## Distance to the site's neighbours, change in volume per atom and maximum gap near the Fermi level for a set of indium-doped crystals

Below you will find 9 indium-doped crystals, together with their distance to the site's neighbours, change in volume per atom and maximum gap near the Fermi level. These numbers were calculated using the unnamed code and r2SCAN+rVV10.

\begin{tabular}{lrrrrr}
\hline
crystal & crystal structure & defect & mean distance to neighbours (Å) & change in volume (\%) & max. gap near the Fermi level (eV) \\
\hline
GeBi2Te4 & R-3m & In-doped, cell of 28 atoms & 3.0412 & -1.1 & 0.7 \\
Ti3PbO8 & Cmmm & In-doped, cell of 48 atoms & 2.1362 & -0.3 & 1.5 \\
PtS2 & CdI2 type & In-doped, cell of 27 atoms & 2.5817 & -0.1 & 0.7 \\
AlGa7Se5S3 & P3m1 & In-doped, cell of 48 atoms & 2.5435 & 0.8 & 1.5 \\
Zn2AlCuTe4 & I-42m & In-doped, cell of 40 atoms & 2.7855 & 1.0 & 1.5 \\
MgGa2O4 & Imma & In-doped, cell of 56 atoms & 2.0349 & 1.5 & 3.3 \\
LiTaO3 & R3c & In-doped, cell of 40 atoms & 2.1164 & 1.6 & 3.5 \\
Mg2SiO4 & spinel & In-doped, cell of 56 atoms & 2.2521 & 2.5 & 4.1 \\
MgZnGeSnO6 & R3 & In-doped, cell of 40 atoms & 2.0970 & 2.9 & 2.8 \\
\hline
\end{tabular}

In most cases, a crystal whose maximum gap near the Fermi level is larger also has a larger change in volume per atom. Compared with In-doped MgZnGeSnO6, In-doped LiTaO3 has the larger maximum gap near the Fermi level (3.5 eV against 2.8 eV), yet its change in volume per atom of 1.6 % is smaller than the 2.9 % of In-doped MgZnGeSnO6.